Calculated values: ionisation energy and mean nearest-neighbour distance of films that contain bismuth

In the following table, 10 films that contain bismuth are compared by their ionisation energy and mean nearest-neighbour distance, as calculated with PBEsol in the unnamed code.

| crystal | crystal structure | film | ionisation energy (eV) | mean nearest-neighbour distance (Å) |
|---|---|---|---|---|
| Li3LaBi2(10-10) | – | 12 Å, Li at the surface | 3.7 | 2.86 |
| Li9Bi2Sb(001) | Immm | 7.0 Å | 4.1 | 2.72 |
| Ga4CdBi4S(010) | R3m | 6.6 Å | 4.4 | 2.62 |
| AlGa4Bi5(100) | Imm2 | 4.5 Å | 4.5 | 2.71 |
| Pb2Bi2Te5(010) | Cm | 12.7 Å | 4.8 | 2.99 |
| Sr2ScBiO6(11-20) | R-3 | 8.7 Å | 6.0 | 2.10 |
| SrBiIO2(100) | Cmcm | 5.9 Å | 6.4 | 2.43 |
| NbBiO4(110) | Cmc2_1 | 7.6 Å | 6.7 | 1.97 |
| GaBiTeO6(11-20) | P312 | 7.8 Å | 7.1 | 1.93 |
| MgBi2O6(100) | P4_2/mnm | 9.7 Å | 7.8 | 2.06 |

Values of the mean nearest-neighbour distance extend from 2.99 Å in the case of Pb2Bi2Te5(010) to 1.93 Å in the case of GaBiTeO6(11-20). Across the table, the ionisation energy is usually lower where the mean nearest-neighbour distance is larger. The tendency does not hold for Pb2Bi2Te5(010) and Li9Bi2Sb(001): Pb2Bi2Te5(010) has the larger mean nearest-neighbour distance of the two, 2.99 Å against 2.72 Å, but its ionisation energy, 4.8 eV, is higher than that of Li9Bi2Sb(001), 4.1 eV. The ionisation energy of Sr2ScBiO6(11-20) is 6.0 eV, that of MgBi2O6(100) is 7.8 eV, even though their mean nearest-neighbour distance is nearly identical (2.10 Å and 2.06 Å).